Calculated values of minimum direct gap, ionisation energy and electron affinity are given below for 18 films that contain nitrogen. All calculations were performed with LDA in GPAW 26.7.0. Structural relaxation had been carried out separately, with r2SCAN, prior to these calculations.

| crystal | crystal structure | film | minimum direct gap (eV) | ionisation energy (eV) | electron affinity (eV) |
|---|---|---|---|---|---|
| AlN(001) | rock salt | 6.1 Å | 3.3 | 5.159 | 1.843 |
| Al5GaN6(10-10) | P31m | 14.1 Å | 3.0 | 6.100 | 3.093 |
| Al2GaB3N6(10-10) | P31m | 12.8 Å | 2.6 | 5.267 | 2.692 |
| AlBN2(11-20) | P3m1 | 5.7 Å | 2.4 | 5.386 | 2.988 |
| AlGa2N3(100) | Cmc2_1 | 14.2 Å | 2.4 | 6.243 | 3.862 |
| ZrBN2Cl(100) | I-4m2 | 7.8 Å | 2.4 | 6.696 | 4.403 |
| GaBN2(11-20) | P3m1 | 8.6 Å | 2.2 | 5.510 | 3.349 |
| GaAlN2(11-20) | P3m1 | 7.9 Å | 2.1 | 5.965 | 3.821 |
| ScGaN2(11-20) | P3m1 | 6.7 Å | 2.0 | 4.735 | 2.783 |
| Ga3AlN4(010) | Cm | 7.9 Å | 1.9 | 6.042 | 4.094 |
| Si3N4(0001) | P6_3/m | 7.3 Å | 1.9 | 5.995 | 4.103 |
| AlB3P2N2(010) | Cm | 7.6 Å | 1.0 | 5.087 | 4.333 |
| Al2PN(11-20) | R3m | 8.7 Å | 0.9 | 5.154 | 4.437 |
| Al2GaN3(11-20) | P-3m1 | 8.7 Å | 0.6 | 4.958 | 4.360 |
| AlGa2B3N6(010) | Cm | 4.3 Å | 0.6 | 5.213 | 4.636 |
| Ga2AsN(11-20) | R3m | 5.4 Å | 0.6 | 5.162 | 4.854 |
| Al2Ga3SbAs3N3(10-10) | P31m | 15.4 Å | 0.4 | 4.648 | 4.413 |
| InN(10-10) | wurtzite | 9.2 Å | 0.3 | 5.453 | 5.128 |

The largest minimum direct gap in the table is found for AlN(001) (3.3 eV), the smallest for InN(10-10) (0.3 eV). Crystals with a larger electron affinity mostly have a smaller minimum direct gap.

An exception is seen for AlGa2N3(100) and ScGaN2(11-20): AlGa2N3(100) has the larger electron affinity of the two (3.862 eV against 2.783 eV), yet its minimum direct gap is larger (2.4 eV against 2.0 eV). A similar electron affinity, 4.403 eV for ZrBN2Cl(100) and 4.413 eV for Al2Ga3SbAs3N3(10-10), is accompanied by a clearly different minimum direct gap: 2.4 eV and 0.4 eV respectively.